## Computed elastic constant C12, phonon-limited resistivity at 300 K and lattice parameter a for a set of crystals of space group F-43m

In this example, 8 crystals of space group F-43m are compared. Their elastic constant C12, phonon-limited resistivity at 300 K and lattice parameter a were calculated with r2SCAN, using the unnamed plane-wave code.

| crystal | C12 (GPa) | resistivity from phonons at 300 K (μΩ cm) | a (Å) |
|---|---|---|---|
| TaWMo2 | 167.2 | 5.3 | 6.375 |
| TiTaRuW | 176.2 | 10.4 | 6.289 |
| TaVRuW | 163.1 | 15.0 | 6.220 |
| AlAgPtRu | 179.0 | 20.9 | 6.189 |
| AlNiWMo | 194.1 | 25.9 | 6.097 |
| TiAlIrW | 188.1 | 36.1 | 6.178 |
| TaRuWMo | 192.7 | 46.3 | 6.305 |
| TiNiWMo | 188.3 | 50.3 | 6.145 |

Of all crystals in the table, TiNiWMo has the highest phonon-limited resistivity at 300 K, 50.3 μΩ cm, while TaWMo2 has the lowest phonon-limited resistivity at 300 K, 5.3 μΩ cm. In general, the elastic constant C12 tends to be higher where the phonon-limited resistivity at 300 K is higher. This is a tendency, not a strict rule. Not all crystals follow the trend, as TiNiWMo and AlNiWMo show. The phonon-limited resistivity at 300 K is higher for TiNiWMo (50.3 μΩ cm versus 25.9 μΩ cm), but the elastic constant C12 of TiNiWMo, 188.3 GPa, is lower than that of AlNiWMo, 194.1 GPa. The table can be split into the 4 crystals that contain tantalum and the rest. The mean phonon-limited resistivity at 300 K is 19.2 μΩ cm for the first group and 33.3 μΩ cm for the second.